# Computed band gap, elastic constant C11 and mean nearest-neighbour distance for crystals of space group I-4m2

Listed here are 9 crystals of space group I-4m2 together with their band gap, elastic constant C11 and mean nearest-neighbour distance, which were computed with PBEsol using GPAW.

| crystal | band gap (eV) | C11 (GPa) | mean nearest-neighbour distance (Å) |
|---|---|---|---|
| GaIn2SbAs2 | 0.0 | 94.41 | 2.60 |
| In3As2P | 0.0 | 104.05 | 2.59 |
| ZrHfS4 | 0.2 | 226.84 | 2.51 |
| KLiHgTe2 | 0.6 | 48.21 | 3.03 |
| B3SbAs2 | 0.8 | 286.09 | 2.11 |
| Zn3Te2S | 1.0 | 101.82 | 2.49 |
| KLiCdTe2 | 1.4 | 48.55 | 3.01 |
| KLiZnTe2 | 1.5 | 56.68 | 2.90 |
| YTaSi2O8 | 3.4 | 404.52 | 1.73 |

The elastic constant C11 is highest for YTaSi2O8, at 404.52 GPa, and lowest for KLiHgTe2, at 48.21 GPa. There is a general tendency for the mean nearest-neighbour distance to be smaller in crystals whose elastic constant C11 is higher. The tendency does not hold for every pair. In3As2P has the higher elastic constant C11 (104.05 GPa against 101.82 GPa for Zn3Te2S), yet its mean nearest-neighbour distance of 2.59 Å is larger than that of Zn3Te2S, at 2.49 Å. Going down the group in the series KLiZnTe2 56.68 GPa, KLiCdTe2 48.55 GPa, KLiHgTe2 48.21 GPa, the elastic constant C11 falls at each step. For the 4 crystals that contain tellurium, the mean elastic constant C11 comes to 63.81 GPa, and for the others to 223.18 GPa.